Calculations with r2SCAN in the unnamed plane-wave code gave the band gap, electron affinity and surface energy shown here. The table contains 9 films with (100) faces.

| crystal | crystal structure | film | band gap (eV) | electron affinity (eV) | surface energy (J/m²) |
|---|---|---|---|---|---|
| Al4GaP5(100) | Imm2 | 5.8 Å | 0.70 | 5.04 | 1.08 |
| Al2In2S5O(100) | C2 | 18.1 Å | 1.32 | 4.60 | 0.53 |
| In2BAs3(100) | Imm2 | 5.9 Å | 0.60 | 4.44 | 0.54 |
| GaIn4Bi3As2(100) | I-4m2 | 9.2 Å | 0.20 | 4.03 | 0.35 |
| Ga2O3(100) | Pbcn | 14.7 Å | 2.98 | 3.85 | 1.35 |
| SiO2(100) | rutile | 10.6 Å | 5.62 | 3.38 | 1.33 |
| CaLi2SiO4(100) | I-42m | 12.6 Å | 4.41 | 2.72 | 1.18 |
| SrTiO3(100) | I4/mcm | 5.5 Å | 3.54 | 2.17 | 1.07 |
| HfO2(100) | P4_2/nmc | 7.1 Å | 4.34 | 1.79 | 1.23 |

- Among these crystals, the surface energy is highest for Ga2O3(100) (1.35 J/m²). It is lowest for GaIn4Bi3As2(100) (0.35 J/m²).
- A higher surface energy tends to go with a larger band gap. The rule does not hold for every pair.
- Against the trend, the band gap of Ga2O3(100) is smaller than that of CaLi2SiO4(100), at 2.98 eV against 4.41 eV. This holds although the surface energy of Ga2O3(100) is higher, at 1.35 J/m² against 1.18 J/m².
- The 3 crystals that contain indium have a mean surface energy of 0.47 J/m². The other crystals have a mean of 1.21 J/m².